The table lists 6 crystals of the CsCl type that contain iridium. For each, the density of states near the Fermi level, density and lattice parameter a come from r2SCAN calculations run in VASP 6.6.1.

| crystal | DOS within 0.2 eV of the Fermi level (states/eV per atom) | density (g/cm³) | a (Å) |
|---|---|---|---|
| PtIr | 1.5 | 21.269 | 3.1154 |
| AuIr | 0.9 | 20.240 | 3.1725 |
| IrPb | 1.3 | 17.299 | 3.3720 |
| CuIr | 1.7 | 16.487 | 2.9533 |
| IrMo | 1.8 | 15.615 | 3.1293 |
| TiIr | 1.7 | 13.286 | 3.1075 |

The density of states near the Fermi level is highest for IrMo (1.8 states/eV per atom) and lowest for AuIr (0.9 states/eV per atom). Crystals with a higher density mostly have a lower density of states near the Fermi level, though not without exceptions. Compare PtIr with AuIr: density 21.269 g/cm³ against 20.240 g/cm³, density of states near the Fermi level 1.5 states/eV per atom against 0.9 states/eV per atom. The density of PtIr is higher, and still its density of states near the Fermi level is higher.